The table lists volume per atom and density for 10 crystals that contain bismuth, calculated with PBEsol in GPAW. The mean atomic mass is not a calculated result but follows from the formula.

| crystal | structure | mean atomic mass (u) | volume per atom (Å³) | density (g/cm³) |
|---|---|---|---|---|
| Cs2AgBiCl6 | I4/mmm | 79.5 | 30.34 | 4.35 |
| Ba5Bi3 | P6_3/mcm | 164.2 | 43.36 | 6.29 |
| BiSb | zinc blende | 165.4 | 43.13 | 6.37 |
| BaSrHgBi2 | Ima2 | 168.7 | 36.87 | 7.60 |
| Bi2P2Te3 | C2/m | 123.2 | 26.81 | 7.63 |
| CaMgMn2Bi4 | Pmm2 | 126.3 | 24.91 | 8.42 |
| In2Cu3Bi | Amm2 | 104.9 | 18.97 | 9.18 |
| Bi3Sb | R3m | 187.2 | 33.26 | 9.34 |
| Ag4Bi3Sb | P-6m2 | 147.5 | 24.31 | 10.08 |
| Pt2BiP3 | P2_1 | 115.3 | 17.75 | 10.79 |

A higher density generally goes with a smaller volume per atom here, though not in every case. Not every pair fits. Although the density of BiSb is higher than that of Cs2AgBiCl6 (6.37 g/cm³, 4.35 g/cm³), its volume per atom, 43.13 Å³, is larger than the 30.34 Å³ of Cs2AgBiCl6. Density is mean atomic mass divided by volume per atom. For BiSb the larger volume is outweighed by heavier atoms, 165.4 u compared with 79.5 u for Cs2AgBiCl6, so BiSb is denser.